## Results for films with (100) faces: ionisation energy and band gap

For 17 films with (100) faces, ionisation energy and band gap were calculated with HSE06@PBE in GPAW 26.7.0. The table sums up what came out. We did not relax the structures in this step. That had already been done with r2SCAN.

```json
[
  {"crystal": "AlIn2As3(100)", "crystal structure": "I-4m2", "film": "6.3 Å", "ionisation energy (eV)": 5.36, "band gap (eV)": 0.93},
  {"crystal": "KMgBi(100)", "crystal structure": "P4/nmm", "film": "9.7 Å", "ionisation energy (eV)": 3.70, "band gap (eV)": 0.99},
  {"crystal": "AlGa2Sb3(100)", "crystal structure": "I-4m2", "film": "8.8 Å", "ionisation energy (eV)": 4.95, "band gap (eV)": 1.21},
  {"crystal": "Al2GaSb2As(100)", "crystal structure": "Imm2", "film": "8.6 Å", "ionisation energy (eV)": 5.27, "band gap (eV)": 1.52},
  {"crystal": "Ga5As3P2(100)", "crystal structure": "Imm2", "film": "7.9 Å", "ionisation energy (eV)": 5.51, "band gap (eV)": 1.75},
  {"crystal": "BaZrS3(100)", "crystal structure": "Pnma", "film": "3.5 Å", "ionisation energy (eV)": 5.41, "band gap (eV)": 1.95},
  {"crystal": "BaTeS2(100)", "crystal structure": "P-42_1m", "film": "14.4 Å", "ionisation energy (eV)": 5.78, "band gap (eV)": 2.04},
  {"crystal": "SiGe2(100)", "crystal structure": "C2/m", "film": "5.9 Å, H-capped", "ionisation energy (eV)": 4.88, "band gap (eV)": 2.11},
  {"crystal": "InTlS2(100)", "crystal structure": "I4/mcm", "film": "3.9 Å", "ionisation energy (eV)": 6.21, "band gap (eV)": 2.13},
  {"crystal": "CsAuO(100)", "crystal structure": "Cmcm", "film": "5.8 Å", "ionisation energy (eV)": 3.36, "band gap (eV)": 2.30},
  {"crystal": "Cd3SeS2(100)", "crystal structure": "Imm2", "film": "8.4 Å", "ionisation energy (eV)": 6.51, "band gap (eV)": 2.42},
  {"crystal": "HfGeO4(100)", "crystal structure": "Cmmm", "film": "9.7 Å", "ionisation energy (eV)": 8.92, "band gap (eV)": 2.43},
  {"crystal": "GaAlAs2(100)", "crystal structure": "Pmn2_1", "film": "4.0 Å", "ionisation energy (eV)": 5.88, "band gap (eV)": 2.47},
  {"crystal": "NaSbO3(100)", "crystal structure": "Pnma", "film": "8.2 Å", "ionisation energy (eV)": 7.52, "band gap (eV)": 2.57},
  {"crystal": "ZnO(100)", "crystal structure": "P4_2/mnm", "film": "11.0 Å", "ionisation energy (eV)": 7.13, "band gap (eV)": 2.76},
  {"crystal": "GeSnO4(100)", "crystal structure": "I-4m2", "film": "7.8 Å", "ionisation energy (eV)": 8.10, "band gap (eV)": 3.27},
  {"crystal": "GaAlN2(100)", "crystal structure": "Pca2_1", "film": "5.4 Å", "ionisation energy (eV)": 6.49, "band gap (eV)": 3.41}
]
```

Sorting by ionisation energy mostly sorts by band gap as well: crystals with a higher ionisation energy generally show a larger band gap. AlIn2As3(100) and CsAuO(100) are a case where it does not hold. AlIn2As3(100) has 5.36 eV for ionisation energy and CsAuO(100) has 3.36 eV, yet the band gap of AlIn2As3(100) is smaller, at 0.93 eV against 2.30 eV. Averaged over the 5 crystals that contain oxygen, the band gap is 2.67 eV. The others average 1.91 eV. For AlIn2As3(100) and BaZrS3(100) the ionisation energy is almost equal (5.36 eV vs. 5.41 eV), whereas the band gap is clearly different (0.93 eV vs. 1.95 eV). Of all the crystals listed, GaAlN2(100) has the largest band gap (3.41 eV) and AlIn2As3(100) the smallest (0.93 eV).